The table lists distance to the site's neighbours and change in volume per atom for 9 point defects in crystals that contain nitrogen. All values were calculated with PET-MAD-S 1.6 in UPET.

| crystal | crystal structure | defect | mean distance to neighbours (Å) | change in volume (%) |
|---|---|---|---|---|
| AlIn2N3 | Cm | 16.7% Si | 1.82 | -0.8 |
| Hf3CN2 | P-3m1 | 8.33% Zr, +0.8% biaxial strain in the (0001) plane | 2.30 | 0.1 |
| TaMoN2 | P6_3/mmc | O-doped, cell of 32 atoms | 2.29 | 0.4 |
| Hf5NbC2N4 | P-3m1 | 20% Zr | 2.32 | 0.8 |
| ZrWN2 | P-6m2 | 25% Sn | 2.10 | 0.9 |
| Nb5MoN6 | P-6m2 | 5% Bi | 2.39 | 2.0 |
| TaNbCN | R3m | P-doped, cell of 28 atoms | 2.44 | 3.2 |
| TiNbCN | R3m | 25% Cl | 2.42 | 5.8 |
| Ti6CN5 | P2/m | 20% P | 2.35 | 8.9 |

8.9 % for Ti6CN5 with 20% P is the largest change in volume per atom listed. The smallest is -0.8 %, for AlIn2N3 with 16.7% Si. Crystals with a larger change in volume per atom mostly have a larger distance to the site's neighbours as well. Against the trend, ZrWN2 with 25% Sn has a larger change in volume per atom than Hf3CN2 with 8.33% Zr, 0.9 % against 0.1 %, and a distance to the site's neighbours that is smaller, 2.10 Å against 2.30 Å. Split the table into the 5 crystals that contain carbon and the rest. The mean change in volume per atom is 3.8 % in the first group and 0.6 % in the second.